This section collects minimum direct gap, electron affinity and mean nearest-neighbour distance for 10 films with (110) faces. All values are my own PBEsol results from the unnamed code.

```
crystal       crystal structure                    film  minimum direct gap (eV)  electron affinity (eV)  mean nearest-neighbour distance (Å)
LiF(110)              rock salt                  15.6 Å                    6.233                     1.0                                1.956
BeO(110)               P4_2/mnm                  14.7 Å                    5.502                     1.7                                1.593
SiGeO4(110)              C222_1                  10.0 Å                    3.862                     4.3                                1.661
TaGaO4(110)            I4_1/amd                   6.8 Å                    3.144                     4.5                                1.878
Sr2SnO4(110)               Cmce                  10.4 Å                    2.368                     2.9                                2.136
GaN(110)            zinc blende                   4.9 Å                    1.742                     4.3                                1.874
GaP(110)                      –  10 Å, P at the surface                    1.603                     4.5                                2.336
TiO2(110)                     –  10 Å, O at the surface                    1.440                     6.0                                1.882
CuI(110)            zinc blende                   6.3 Å                    1.418                     4.0                                2.528
CdTe(110)           zinc blende                  13.8 Å                    1.212                     4.0                                2.775
```

Where the minimum direct gap is larger, the mean nearest-neighbour distance tends to be smaller. The tendency does not hold for LiF(110) and GaN(110). Although LiF(110) has the larger minimum direct gap, 6.233 eV compared with 1.742 eV, its mean nearest-neighbour distance of 1.956 Å is larger than the 1.874 Å of GaN(110). I see the same kind of exception when comparing Sr2SnO4(110) with TiO2(110). The minimum direct gap of Sr2SnO4(110) is larger, 2.368 eV against 1.440 eV, yet the mean nearest-neighbour distance of Sr2SnO4(110) is larger, 2.136 Å against 1.882 Å for TiO2(110).